How films with (111) faces compare in mean nearest-neighbour distance and surface energy

The mean nearest-neighbour distance and surface energy shown for these 9 films with (111) faces are calculated values, obtained with PET-OMat-S in UPET.

```
crystal     crystal structure    film  mean nearest-neighbour distance (Å)  surface energy (J/m²)
Fe(111)                   bcc   4.8 Å                                2.379                  2.763
Co(111)                   fcc   4.1 Å                                2.400                  2.030
Ni(111)                   fcc   8.1 Å                                2.459                  2.046
Ni3Pt(111)         Cu3Au type   8.3 Å                                2.540                  1.826
Al3Co(111)         Cu3Au type  13.0 Å                                2.578                  0.860
Mo(111)                   bcc   9.9 Å                                2.586                  2.985
HfRh3(111)         Cu3Au type   9.0 Å                                2.704                  1.935
TiGa3(111)         Cu3Au type   6.8 Å                                2.754                  0.689
Au(111)                   fcc  16.8 Å                                2.933                  0.625
```

In most rows, surface energy and mean nearest-neighbour distance pull in opposite directions: a higher surface energy usually comes with a smaller mean nearest-neighbour distance. Mo(111) and Co(111) do not fit the pattern. The surface energy of Mo(111), 2.985 J/m², is higher than that of Co(111), 2.030 J/m², but its mean nearest-neighbour distance is larger: 2.586 Å versus 2.400 Å. Of all the crystals listed, Au(111) has the largest mean nearest-neighbour distance (2.933 Å) and Fe(111) the smallest mean nearest-neighbour distance (2.379 Å).